## Maximum atomic spin moments across crystals of space group Pmm2

We calculated maximum atomic spin moments for 10 crystals of space group Pmm2 with r2SCAN, using VASP. The table gives the results. Structural relaxation preceded these calculations and was done with PBE. The mean atomic mass column follows directly from each formula and was not calculated. Not all of these crystals are necessarily possible to make. Calculations like these do not decide this, and some exist only on paper.

```
crystal	max. spin moment of an atom (μB)	mean atomic mass (u)
AlRuBi2O6	0.818	64
TiRuPb2O6	1.413	66
Co2NiIr	2.050	92
Fe2CoNi	2.862	57
ZnFeNiAu	3.108	94
FeNi2Ir	3.236	91
Fe3CoNi5Pd3	3.327	70
Fe2Ni3Pd2Pt	3.405	87
NbFePb2O6	4.061	66
Mg3Mn2Cd3O8	4.534	41
```

The largest maximum atomic spin moment is found for Mg3Mn2Cd3O8 and the smallest maximum atomic spin moment for AlRuBi2O6, at 4.534 μB and 0.818 μB. No clear link between the maximum atomic spin moment and the mean atomic mass appears here. Separating the 6 crystals that contain iron gives a mean maximum atomic spin moment of 3.333 μB for them and 2.204 μB for the rest.